For 12 crystals of space group I-42d, volume per atom and density were calculated with MS-PBEl using VASP 6.6.1. The results are given below. Mean atomic masses are obtained from the formulas, not from the calculations.

```
crystal  volume per atom (Å³)  mean atomic mass (u)  density (g/cm³)
AgInTe2                34.014                   119            5.832
GaAuSe2                24.744                   106            7.124
CdSnAs2                28.866                    95            5.479
GaAgSe2                25.292                    84            5.507
CdGeAs2                25.681                    84            5.413
GaCuSe2                22.166                    73            5.454
Hf2GeN4                12.732                    69            9.048
MgGeAs2                25.261                    62            4.056
LiGaSe2                24.058                    59            4.048
CuBSe2                 16.941                    58            5.692
HfGe2N4                11.765                    54            7.657
GaCuS2                 18.923                    49            4.330
```

The data show a tendency for a higher mean atomic mass to go with a larger volume per atom. GaAuSe2 and CdGeAs2 deviate from this tendency. GaAuSe2 has the higher mean atomic mass of the two (106 u against 84 u), yet its volume per atom is smaller than that of CdGeAs2 (24.744 Å³ against 25.681 Å³). The largest value of volume per atom is found for AgInTe2, the smallest for HfGe2N4. The two values are 34.014 Å³ and 11.765 Å³. Along GaCuSe2 22.166 Å³, GaAgSe2 25.292 Å³, GaAuSe2 24.744 Å³, where only one element changes within one group, the volume per atom rises at some steps and falls at others.